Lattice parameter a, formation energy and electron mean free path at 300 K computed for a set of crystals of space group P4mm

Using r2SCAN in the unnamed code, we computed the lattice parameter a, formation energy and electron mean free path at 300 K of 15 crystals of space group P4mm. The table summarizes these results.

| crystal | a (Å) | formation energy (eV/atom) | electron mean free path at 300 K (nm) |
|---|---|---|---|
| NbAlCuAg | 2.86 | -0.116 | 14.45 |
| Al3NiAgIr | 2.92 | -0.574 | 19.80 |
| Al3NiPtIr | 2.94 | -0.895 | 17.31 |
| Al3NiCuIr | 2.95 | -0.656 | 22.70 |
| Al3NiRhRu | 2.98 | -0.886 | 26.09 |
| Al3NiCuPt | 2.98 | -0.638 | 13.20 |
| TaAl3Rh2 | 2.99 | -0.730 | 9.46 |
| TaAl3Ru2 | 3.07 | -0.615 | 4.97 |
| WMoSi3Ge | 3.23 | -0.279 | 43.51 |
| W2Si3Ge | 3.24 | -0.184 | 43.53 |
| TiTaAlMo | 3.27 | -0.312 | 6.99 |
| TiMoGe2 | 3.39 | -0.277 | 7.11 |
| TiTaV2Ge2 | 3.57 | -0.548 | 7.93 |
| Ni2Pt2SiGe | 3.59 | -0.513 | 28.20 |
| HfTaV2Ge2 | 3.63 | -0.568 | 8.17 |

We find no clear trend between the lattice parameter a and the electron mean free path at 300 K.